Crystals of the Cu3Au type that contain zirconium and their calculated Fermi velocity and formation energy

The table below lists the Fermi velocity and formation energy of 6 crystals of the Cu3Au type that contain zirconium, which we calculate with r2SCAN in VASP. The mean atomic mass is given by the formula and is not a calculated result.

```
crystal  mean atomic mass (u)  mean Fermi velocity (×10⁵ m/s)  formation energy (eV/atom)
ZrCd3                     107                            4.22                      -0.133
ScZr3                      80                            3.11                       0.047
YZr3                       91                            3.48                       0.153
Zr3Cu                      84                            2.80                       0.067
CeZr3                     103                            3.40                       0.133
Zr3Ga                      86                            3.62                      -0.360
```

Crystals with a higher mean atomic mass tend to have a higher Fermi velocity as well, though the relation is not strict. CeZr3 and Zr3Ga go against this tendency: CeZr3 has the higher mean atomic mass (103 u against 86 u), yet its Fermi velocity is lower (3.40 ×10⁵ m/s against 3.62 ×10⁵ m/s). The Fermi velocity is highest for ZrCd3, at 4.22 ×10⁵ m/s, and lowest for Zr3Cu, at 2.80 ×10⁵ m/s.